How films with (11-20) faces compare: surface energy and density of states near the Fermi level

Here are 10 films with (11-20) faces with their surface energy and density of states near the Fermi level. None of these numbers were measured. They come from r2SCAN+rVV10 calculations run in the unnamed plane-wave code.

```
crystal             crystal structure    film  surface energy (J/m²)  DOS within 0.2 eV of the Fermi level (states/eV per atom)
LaI(11-20)                  NiAs type   4.0 Å                   0.78                                                      1.772
TaWC(11-20)                      P3m1   4.6 Å                   3.89                                                      0.732
Ti2CoNi2Si4(11-20)               P3m1   3.8 Å                   2.29                                                      0.688
Al3Ni2(11-20)                   P-3m1   4.0 Å                   2.05                                                      0.673
Co2NiSi6(11-20)                 P-3m1   5.6 Å                   2.08                                                      0.490
LiNiSO(11-20)                    P3m1   7.5 Å                   1.30                                                      0.457
WMoN2(11-20)                     P3m1   7.3 Å                   1.69                                                      0.423
CoPtSi4(11-20)                   R-3m   7.8 Å                   1.74                                                      0.360
NbN(11-20)                    WC type  14.6 Å                   3.54                                                      0.326
WSiC2(11-20)                     P3m1   6.2 Å                   2.44                                                      0.254
```

The density of states near the Fermi level and the surface energy vary here without a clear connection. TaWC(11-20) has the highest surface energy in the table, at 3.89 J/m². LaI(11-20) has the lowest, at 0.78 J/m².